Using VASP at the HSEsol level, we obtained the band gaps of 11 crystals of space group R-3c that contain oxygen, as listed below. All calculations were performed on structures relaxed beforehand with PBE. The mean atomic mass is not a calculated quantity but follows directly from the chemical formula.

| crystal | band gap (eV) | mean atomic mass (u) |
|---|---|---|
| Al2O3 | 7.628 | 20 |
| YAlO3 | 6.696 | 33 |
| LaAlO3 | 5.467 | 43 |
| MnCO3 | 5.361 | 23 |
| NdAlO3 | 5.000 | 44 |
| CoCO3 | 4.386 | 24 |
| CdCO3 | 4.382 | 34 |
| AlInO3 | 3.479 | 38 |
| Rb3CuO2 | 2.906 | 59 |
| In2O3 | 2.338 | 56 |
| Ag3BO3 | 2.176 | 55 |

Of all entries, Al2O3 has the largest band gap (7.628 eV) and Ag3BO3 the smallest (2.176 eV). Across the table, mean atomic mass and band gap broadly move in opposite directions. For LaAlO3 and CoCO3, the trend does not hold: the mean atomic mass is 43 u for LaAlO3 and 24 u for CoCO3, whereas the band gap is 5.467 eV and 4.386 eV, respectively, so the band gap of LaAlO3 is larger.